### Crystals of space group Pmm2 that contain phosphorus: effective hole mass, minimum direct gap and lattice parameter a

For this comparison I took 12 crystals of space group Pmm2 that contain phosphorus and calculated their effective hole mass, minimum direct gap and lattice parameter a with r2SCAN, using VASP.

| crystal | hole mass (mₑ) | minimum direct gap (eV) | a (Å) |
|---|---|---|---|
| B4SbAsP2 | 0.254 | 0.95 | 3.37 |
| GaBAsP | 0.216 | 0.65 | 3.55 |
| AlGa3P3N | 0.265 | 0.99 | 3.67 |
| Al3Ga3As2P4 | 0.275 | 1.83 | 3.91 |
| AlGaAsP | 0.246 | 1.80 | 3.93 |
| In3BAs2P2 | 0.084 | 0.30 | 3.95 |
| Al3InAs2P2 | 0.294 | 1.71 | 4.00 |
| GaInAsP | 0.131 | 0.72 | 4.06 |
| Al4SbAs2P | 0.351 | 1.08 | 4.06 |
| In4AsP3 | 0.133 | 0.75 | 4.21 |
| In3AsP2 | 0.130 | 0.66 | 4.22 |
| BaCaPI | 1.210 | 1.33 | 4.77 |

If I sort the table by minimum direct gap, Al3Ga3As2P4 comes out on top at 1.83 eV and In3BAs2P2 at the bottom at 0.30 eV. Crystals with a larger effective hole mass mostly turn out to have a larger minimum direct gap as well. Al4SbAs2P and AlGaAsP break the pattern. With 0.351 mₑ, Al4SbAs2P has the larger effective hole mass (against 0.246 mₑ for AlGaAsP), while its minimum direct gap of 1.08 eV is smaller than the 1.80 eV of AlGaAsP. A further case is BaCaPI compared with Al3Ga3As2P4. Here BaCaPI has the larger effective hole mass (1.210 mₑ, against 0.275 mₑ for Al3Ga3As2P4), and still its minimum direct gap of 1.33 eV is smaller than the 1.83 eV I obtained for Al3Ga3As2P4. If I separate the 5 crystals that contain aluminium from the others, their mean minimum direct gap comes to 1.48 eV, compared with 0.77 eV.